### Crystals that contain zirconium: densities of states near the Fermi level

For 10 crystals that contain zirconium, the densities of states near the Fermi level were calculated with vdW-DF-cx using SIESTA. The results are given in the table. Atomic positions and cell parameters were taken from earlier relaxations with r2SCAN. The mean atomic mass is not a calculated result but follows directly from the chemical formula.

```
crystal	structure	mean atomic mass (u)	DOS within 0.2 eV of the Fermi level (states/eV per atom)
ZrMo2	cubic Laves	94.37	0.57
ZrAs	P6_3/mmc	83.07	0.33
Zr3WSi2Ge2	Pm	82.37	0.53
Zr2SiGe	Immm	70.79	0.42
Zr4HfN5	Immm	61.34	0.31
ZrNbSiC	R3m	56.06	0.71
Zr4MoN5	Immm	53.09	0.44
ZrNi2Si2	I4/mmm	52.96	0.59
ZrHfTi2NbN5	Imm2	52.84	0.41
Zr4NbN5	Immm	52.78	0.37
```

The mean atomic mass and the density of states near the Fermi level show no systematic relation here. A mean density of states near the Fermi level of 0.56 states/eV per atom is found for the 4 crystals that contain silicon, and one of 0.40 states/eV per atom for the rest.